Below are the distance to the site's neighbours, change in volume per atom and substitution energy of 12 carbon-doped crystals. The values are results of MACE-MPA-0 calculations carried out with MACE.

| crystal | crystal structure | defect | mean distance to neighbours (Å) | change in volume (%) | substitution energy (eV) |
|---|---|---|---|---|---|
| CrAlB3 | Cm | C-doped, cell of 30 atoms | 1.7429 | -0.641 | 1.259 |
| Nb3B2 | P4/mbm | C-doped, cell of 30 atoms | 1.7770 | -0.469 | 1.274 |
| V5S4 | I4/m | C-doped, cell of 27 atoms | 2.1517 | -1.811 | 1.657 |
| AlIn3Sb3N | R3m | C-doped, +1.2% biaxial strain in the (0001) plane, cell of 32 atoms | 1.9863 | 0.236 | 1.664 |
| Zr3N2 | R-3c | C-doped, cell of 30 atoms | 2.3096 | 0.554 | 1.797 |
| GaInN2 | R3m | C-doped, cell of 28 atoms | 2.0802 | 0.756 | 2.131 |
| NbN | WC type | C-doped, −0.5% biaxial strain in the (0001) plane, cell of 54 atoms | 2.2346 | 0.112 | 2.165 |
| InAs | zinc blende | C-doped, cell of 32 atoms | 2.2583 | -3.143 | 2.690 |
| SrMg2N2 | P4mm | C-doped, cell of 40 atoms | 2.3484 | 0.977 | 2.899 |
| Sc5PN4 | R-3m | C-doped, cell of 40 atoms | 2.2841 | 0.638 | 2.963 |
| Sr2NCl | R-3m | C-doped, cell of 28 atoms | 2.6765 | 1.129 | 3.011 |
| HfO2 | P4_2/mnm | C-doped, cell of 24 atoms | 2.1301 | 1.008 | 8.414 |

- The substitution energy and the change in volume per atom tend to increase together: crystals with a higher substitution energy mostly have a larger change in volume per atom.
- The trend is broken by C-doped InAs and C-doped AlIn3Sb3N. With 2.690 eV, C-doped InAs has a higher substitution energy than C-doped AlIn3Sb3N with 1.664 eV, but the change in volume per atom of C-doped InAs (-3.143 %) is smaller than that of C-doped AlIn3Sb3N (0.236 %).
- The substitution energy of C-doped V5S4 is 1.657 eV and that of C-doped AlIn3Sb3N is 1.664 eV, almost equal. Their changes in volume per atom differ clearly, -1.811 % against 0.236 %.

The defects are neutral, and their energies are for atoms exchanged with the pure elements.